For 13 crystals that contain silicon, the formation energy and volume per atom given here were obtained from rVV10 calculations carried out with the unnamed code. The column of mean atomic masses is taken from the formulas and does not come from the calculations.

```
crystal            formation energy (eV/atom)  volume per atom (Å³)  mean atomic mass (u)
CrSiTe3 (R-3)                           -0.12                 28.43                 92.58
SiSnTe (P4/nmm)                          0.22                 26.58                 91.46
Si2Te5SeC (P3m1)                         0.54                 26.18                 87.24
TaSiSnC (P3m1)                           0.58                 17.11                 84.94
SiTeBr2 (C2/m)                          -0.22                 28.78                 78.87
SiSe2 (P6_3/mmc)                         0.11                 21.45                 62.01
Si4Ge4Sn3C3 (R3m)                        0.38                 19.22                 56.79
Ta2Si4C5 (R-3m)                          0.01                 11.56                 48.57
Zr2Si4C5 (R-3m)                         -0.17                 12.17                 32.26
GeSiC2 (P-6m2)                           0.52                 15.73                 31.18
Si5Ge2C5 (Cm)                            0.55                 16.04                 28.81
Si6GeC5 (P3m1)                          -0.05                 12.85                 25.10
Si7C9 (Pmm2)                             0.73                 13.94                 19.04
```

No evident connection between the formation energy and the mean atomic mass emerges from these data. The formation energy ranges from -0.22 eV/atom for SiTeBr2 up to 0.73 eV/atom for Si7C9.